Results for crystals that contain nitrogen: band gap and effective electron mass

We ran GLLB-SC calculations in GPAW for 10 crystals that contain nitrogen, and the table gives their band gap and effective electron mass. The geometries were taken from an earlier relaxation with rev-vdW-DF2. The mean atomic mass is not a result of the calculations. It follows directly from the formula.

```
crystal   structure  band gap (eV)  mean atomic mass (u)  electron mass (mₑ)
Al3B5N8        Pmm2          5.849                    15               0.531
AlBN2          Amm2          5.380                    16               0.461
AlB3N4           Pm          5.138                    14               0.723
AlB2N3         Cmcm          4.781                    15               0.550
ScB2N3         Fmm2          2.340                    18               0.578
GaB2PN2          Cm          1.840                    25               0.753
Ge2BrN       Pmn2_1          1.403                    60               0.313
Ge2NCl       Pmn2_1          1.341                    49               0.408
Ge2NF          Aem2          1.254                    45               0.343
Al2B3PN4         Cm          0.765                    17               0.731
```

The largest band gap in the table belongs to Al3B5N8, at 5.849 eV. At the other end is Al2B3PN4, with 0.765 eV. Crystals with a higher mean atomic mass mostly have a smaller band gap. An exception appears with Ge2BrN (mean atomic mass 60 u, band gap 1.403 eV) and Al2B3PN4 (mean atomic mass 17 u, band gap 0.765 eV): the crystal with the higher mean atomic mass, Ge2BrN, has the larger band gap. Of the crystals in the table, 5 contain aluminium. Their mean band gap is 4.383 eV, and that of the others is 1.636 eV.